The table covers 10 crystals of space group Pm-3m. Their volumes per atom were obtained from calculations with RPBE in VASP. The column for mean atomic mass is derived from the formula alone.

| crystal | mean atomic mass (u) | volume per atom (Å³) |
|---|---|---|
| W | 184 | 18.6 |
| Sb | 122 | 30.8 |
| In | 115 | 31.0 |
| Cd | 112 | 28.5 |
| Mo | 96 | 18.0 |
| Sr3SnO | 80 | 28.9 |
| Se | 79 | 23.4 |
| Ni | 59 | 13.0 |
| V | 51 | 15.1 |
| Ti3AlC | 37 | 14.9 |

Across the table, mean atomic mass and volume per atom largely rise together. Compare W and Sr3SnO: mean atomic mass 184 u and 80 u, volume per atom 18.6 Å³ and 28.9 Å³. Despite the higher mean atomic mass, W has the smaller volume per atom. Mo and Se also depart from the trend. The mean atomic mass of Mo is higher, 96 u compared with 79 u, but its volume per atom of 18.0 Å³ is smaller than the 23.4 Å³ of Se. Of all entries, the volume per atom is largest for In, at 31.0 Å³, and smallest for Ni, at 13.0 Å³.